# Computed Young's modulus, volume per atom and bulk modulus for crystals that contain niobium

This entry collects 13 crystals that contain niobium. For each one I list the Young's modulus, volume per atom and bulk modulus, calculated in VASP at the PBEsol level.

\begin{tabular}{lrrrr}
\hline
crystal & structure & Young's modulus (GPa) & volume per atom (Å³) & bulk modulus (GPa) \\
\hline
TaNb3N4 & C2 & 613.87 & 10.6 & 345.1 \\
ZrNbC2 & P4/mmm & 480.32 & 11.8 & 276.4 \\
NbAlC2 & P4/mmm & 397.02 & 10.4 & 259.0 \\
Nb6C5N & P-31m & 376.07 & 10.9 & 320.3 \\
NbMoN2 & P4/mmm & 271.47 & 10.2 & 347.4 \\
NbIn3N4 & Pm-3m & 198.18 & 12.2 & 194.6 \\
NbRuSb & half-Heusler & 189.04 & 19.1 & 186.1 \\
NbGaN2 & P3m1 & 165.57 & 12.3 & 191.1 \\
Nb3Cu & Cmmm & 138.55 & 16.0 & 176.4 \\
Sc2TaNbO8 & C222 & 135.29 & 13.1 & 174.2 \\
TaNb3 & Fm-3m & 121.97 & 17.5 & 189.6 \\
ZrNb2 & cubic Laves & 84.33 & 19.5 & 149.7 \\
NbAg3TeS3 & R3m & 36.44 & 26.9 & 28.3 \\
\hline
\end{tabular}

As a rough rule, a higher Young's modulus comes with a higher bulk modulus in these crystals. ZrNbC2 and NbMoN2 do not fit the trend: Young's modulus 480.32 GPa against 271.47 GPa, yet bulk modulus 276.4 GPa against 347.4 GPa, so the bulk modulus of ZrNbC2 is lower. TaNb3N4 has the highest Young's modulus in the table (613.87 GPa), and NbAg3TeS3 has the lowest Young's modulus (36.44 GPa).